Comparing band gaps in crystals of three elements

The table below collects the band gaps for 8 crystals of three elements, computed with LDA (VWN) in FLEUR MaX-R8.1. One thing to keep in mind is that the structures were relaxed beforehand with a different method, PBEsol. Keep in mind that the mean atomic mass is not an output of the calculations, because the formula fixes it.

| crystal | structure | band gap (eV) | mean atomic mass (u) |
|---|---|---|---|
| GaAl3N4 | P-43m | 3.36 | 25.8 |
| KCu3O2 | R-3m | 1.27 | 43.6 |
| AlGa3P4 | P-43m | 1.46 | 45.0 |
| KTaO3 | cubic perovskite | 2.07 | 53.6 |
| Zn2SeS | R3m | 1.31 | 60.4 |
| CdGeAs2 | I-42d | 0.00 | 83.7 |
| NbAl2Pt | I-4m2 | 0.00 | 85.5 |
| KAuTe | P6_3/mmc | 0.00 | 121.2 |

As a rough rule in this table, a larger band gap goes along with a lower mean atomic mass, with some exceptions. Take KTaO3 and KCu3O2, though. The band gap of KTaO3 is larger, 2.07 eV to 1.27 eV, but its mean atomic mass, at 53.6 u, is higher than the 43.6 u of KCu3O2.